The following table reports calculated mean nearest-neighbour distance, density and formation energy for 8 crystals that contain tungsten. The calculations were made with PBEsol, and VASP was used throughout. Unlike the other columns, the mean atomic mass requires no calculation, being fixed by the formula.

```
crystal	mean atomic mass (u)	mean nearest-neighbour distance (Å)	density (g/cm³)	formation energy (eV/atom)
HfWO4 (Pnc2)	71	2.002	10.147	-2.62
WMo2S9 (P-3m1)	55	2.309	3.695	-0.03
W3Mo2 (Fmmm)	149	2.718	15.847	0.00
HfWO5 (I4mm)	63	1.867	5.472	-2.64
HfW5CN5 (P3m1)	98	2.125	15.449	-0.23
Hf2NbWO8 (Immm)	63	2.026	8.830	-2.84
HfTi2WO8 (Pm)	49	1.965	7.303	-2.91
WMoS6 (P4/mmm)	59	2.315	3.937	-0.03
```

The highest density in the table belongs to W3Mo2 (15.847 g/cm³). The lowest is that of WMo2S9 (3.695 g/cm³). Crystals with a higher mean atomic mass tend, on the whole, to have a higher density as well. An exception is found in WMoS6 and HfTi2WO8. The mean atomic mass of WMoS6 is higher (59 u against 49 u), but its density, at 3.937 g/cm³, is lower than that of HfTi2WO8, at 7.303 g/cm³. The lower density of WMoS6 compared with HfTi2WO8 follows from its volume per atom. At 24.890 Å³ against 11.105 Å³, this outweighs the heavier atoms of WMoS6.